Survey of defect formation energy and density of states near the Fermi level in point defects in crystals that contain carbon

This table collects the defect formation energy and density of states near the Fermi level of 7 point defects in crystals that contain carbon. The values come from PBEsol calculations carried out in VASP 6.6.1.

```
crystal    crystal structure                                                      defect  defect formation energy (eV)  DOS within 0.4 eV of the Fermi level (states/eV per atom)
Si2GeSnC2                 Cm                         Sn-on-Ge antisite, cell of 36 atoms                         1.256                                                      0.130
Si3Ge3C2                P3m1  Si-on-C antisite (next to 3 Ge and 1 Si), cell of 32 atoms                        -0.125                                                      0.144
Si9C                     R3m                  Si vacancy (site 8 of 9), cell of 39 atoms                         2.895                                                      0.168
Ti5C2N3                 R-3m                  Ti vacancy (site 2 of 3), cell of 39 atoms                         4.461                                                      0.269
Zr3CN2                 P-3m1                           N-on-C antisite, cell of 24 atoms                        -2.020                                                      0.289
ZrTa2C3               I4/mmm         C vacancy (next to 2 Ta and 4 Zr), cell of 29 atoms                         0.506                                                      0.300
TaNbCN                   R3m                                 C vacancy, cell of 27 atoms                         1.031                                                      0.345
```

The highest defect formation energy in the table belongs to the Ti vacancy in Ti5C2N3 (4.461 eV), the lowest to the N-on-C antisite in Zr3CN2 (-2.020 eV). Knowing the defect formation energy of a crystal in this table says little about its density of states near the Fermi level.

The defects are neutral. Their energies refer to atoms exchanged with the pure elements.